We calculated the maximum atomic spin moment and degree of spin polarisation near the Fermi level of 15 crystals of four elements with LDA. The calculations were run in VASP, and the results are collected in the table below. The crystal structures were relaxed beforehand with PBEsol, a different method from the one used for the values here. The mean atomic mass listed here follows from the formula alone and is not an output of the calculations.

```
crystal      structure  max. spin moment of an atom (μB)  mean atomic mass (u)  degree of spin polarisation (%)
CoNiW2Si2         R-3m                             0.768                 90.25                              3.5
La3Mn3Al2C2      P-4m2                             3.016                 65.95                             10.7
Mn3In2Ru3C2       P4mm                             2.182                 72.17                             11.4
AlCoNiRu         F-43m                             0.824                 61.42                             14.5
CoNiMo2Si2        R-3m                             0.629                 60.95                             14.8
Ba2CuTeO6       I4/mmm                             0.449                 56.18                             21.5
Co3NiSiPb         P3m1                             0.365                 78.46                             24.7
ScFeBC            P4mm                             1.348                 30.91                             49.6
LuFeBC            P4mm                             1.303                 63.41                             51.9
AlCoNiCu         I-4m2                             0.494                 52.04                             51.9
ZrCrCN          P4/mmm                             2.158                 42.31                             55.1
VSn2SbO6          Pmm2                             0.626                 50.61                             56.7
Sr2FePbO6         I4/m                             2.387                 53.43                             64.1
Sr2ZrRuO6         I4/m                             1.376                 46.35                             65.5
La2AlRuO6         I4/m                             0.687                 50.19                             68.6
```

The mean atomic mass and the degree of spin polarisation near the Fermi level tend to run in opposite directions here. Where the mean atomic mass is higher, the degree of spin polarisation near the Fermi level is mostly lower. Compare Sr2FePbO6 with ScFeBC: the mean atomic mass of Sr2FePbO6 is higher (53.43 u against 30.91 u), while its degree of spin polarisation near the Fermi level is higher (64.1 % against 49.6 %). This runs against the tendency. Among these crystals the degree of spin polarisation near the Fermi level is highest for La2AlRuO6 and lowest for CoNiW2Si2, with values of 68.6 % and 3.5 %. These results do not tell us whether every crystal here can be made. A few of them exist only on paper.